## Films with (001) faces and their minimum direct gap, ionisation energy and electron affinity

The numbers below are calculated, not measured. They give minimum direct gap, ionisation energy and electron affinity for 11 films with (001) faces, from WC runs in GPAW. I didn't relax the structures with the method used here. They had been relaxed with PBEsol beforehand.

| crystal | crystal structure | film | minimum direct gap (eV) | ionisation energy (eV) | electron affinity (eV) |
|---|---|---|---|---|---|
| Si(001) | diamond | 9.5 Å, H-capped | 1.270 | 5.01 | 3.743 |
| AgAsO2(001) | C2 | 6.3 Å | 2.298 | 5.15 | 2.916 |
| ZnO(001) | rock salt | 10.7 Å | 2.230 | 5.17 | 4.396 |
| HfO2(001) | rutile | 8.0 Å | 3.301 | 5.21 | 1.944 |
| Ge2PbSe3(001) | – | 9 Å, Ge at the surface | 0.605 | 5.30 | 4.696 |
| MgS(001) | rock salt | 12.9 Å | 3.155 | 5.50 | 2.734 |
| Na3PS4(001) | – | 14 Å, S at the surface | 2.372 | 5.72 | 3.349 |
| KF(001) | rock salt | 5.3 Å | 5.226 | 5.98 | 0.759 |
| SiGeN2O(001) | P2_1 | 9.6 Å | 2.967 | 6.36 | 3.672 |
| YNbO4(001) | P2/c | 5.3 Å | 4.101 | 7.26 | 3.163 |
| SiO2(001) | P4_12_12 | 5.3 Å | 3.429 | 7.77 | 4.364 |

The electron affinity ranges from 0.759 eV for KF(001) to 4.696 eV for Ge2PbSe3(001). If you sort by electron affinity, the minimum direct gap mostly drops as you go. A larger electron affinity tends to mean a smaller minimum direct gap. The trend breaks for SiO2(001) and AgAsO2(001). Their electron affinities are 4.364 eV and 2.916 eV, their minimum direct gaps 3.429 eV and 2.298 eV. So SiO2(001) has the larger electron affinity but a larger minimum direct gap.